The surface energy and mean nearest-neighbour distance listed here for 11 films with (010) faces are calculated values (PET-OMAD-S, UPET).

```
crystal         crystal structure    film  surface energy (J/m²)  mean nearest-neighbour distance (Å)
BaSeO3(010)                P2_1/m  11.3 Å                   0.47                               1.8970
Al3SbPN(010)                   Cm   3.6 Å                   0.55                               2.0346
HfTaNbC3(010)                Imm2   4.5 Å                   1.79                               2.1277
NiPdSi2(010)               Pmn2_1  10.7 Å                   1.78                               2.3306
PdSi(010)                    Pnma   3.5 Å                   1.46                               2.3339
AlGa2As3(010)                Imm2  12.2 Å                   0.63                               2.4388
Ga3SbAs2(010)                Imm2  18.8 Å                   0.65                               2.4821
AlIn2Sb2P(010)                 Cm   4.4 Å                   0.47                               2.4984
Cd4Se3S(010)                   Cm   6.4 Å                   0.34                               2.5396
WMoSi4(010)                  Cmmm  15.6 Å                   2.44                               2.5602
SrCl2(010)                   Pnnm  13.3 Å                   0.25                               2.8284
```

The table shows no clear relation between surface energy and mean nearest-neighbour distance.